Calculated density, volume per atom and minimum direct gap for crystals that contain arsenic

Below are density, volume per atom and minimum direct gap of 11 crystals that contain arsenic. None of the values is measured. They were computed in GPAW 26.7.0 with PBE+D3(BJ). The mean atomic mass is not a calculated result. It follows from the formula.

| crystal | mean atomic mass (u) | density (g/cm³) | volume per atom (Å³) | minimum direct gap (eV) |
|---|---|---|---|---|
| As2Te2S (C2/m) | 87 | 5.888 | 24.65 | 0.209 |
| GaAs (wurtzite) | 72 | 5.185 | 23.16 | 0.394 |
| GaAs (R-3m) | 72 | 5.112 | 23.49 | 0.364 |
| ScVAs2Br2 (Pm) | 68 | 4.924 | 22.80 | 0.641 |
| Ga3As2P (I-4m2) | 65 | 4.841 | 22.29 | 0.795 |
| AlBSbAs (R3m) | 59 | 4.754 | 20.47 | 1.203 |
| Ga2AsP (P-4m2) | 61 | 4.658 | 21.86 | 1.000 |
| Al2GaAs3 (P3m1) | 58 | 4.205 | 22.93 | 1.157 |
| Al4GaAs5 (Imm2) | 55 | 4.006 | 22.89 | 1.488 |
| Si2AsP (Cm) | 41 | 3.257 | 20.66 | 0.752 |
| Al2AsP (P3m1) | 40 | 3.083 | 21.52 | 1.955 |

The trend is positive. A higher mean atomic mass usually comes with a higher density. Ga2AsP goes against this trend. Its mean atomic mass is higher than that of AlBSbAs, 61 u against 59 u. Yet its density is lower, 4.658 g/cm³ against 4.754 g/cm³. Density is the mean atomic mass divided by the volume per atom. With mass in u and volume in Å³, multiplying by 1.6605 gives g/cm³.